**Calculated minimum direct gap and effective electron mass of sheets that contain bismuth**

Listed below are 7 sheets that contain bismuth with their minimum direct gap and effective electron mass, all calculated with GLLB-SC using GPAW 26.7.0. Structure relaxation had been done separately with r2SCAN.

| crystal | minimum direct gap (eV) | electron mass (mₑ) |
|---|---|---|
| GeSnBi4Te8 | 0.7 | 0.108 |
| GeBiSbTe4 | 1.5 | 0.117 |
| GeBiSbSe4 | 1.3 | 0.142 |
| BaBi2Te4 | 2.3 | 0.145 |
| SnBiSbS4 | 1.5 | 0.197 |
| ScGeBiSe4 | 2.0 | 0.281 |
| ScBiSb2S6 | 2.5 | 0.302 |

The minimum direct gap and the effective electron mass tend to rise together across the table. GeBiSbTe4 has a larger minimum direct gap than GeBiSbSe4, 1.5 eV against 1.3 eV. Its effective electron mass is nevertheless smaller, 0.117 mₑ against 0.142 mₑ. The largest minimum direct gap in the table belongs to ScBiSb2S6, at 2.5 eV, and the smallest to GeSnBi4Te8, at 0.7 eV. Averaged over the 4 crystals that contain germanium, the minimum direct gap is 1.4 eV. The remaining crystals average 2.1 eV.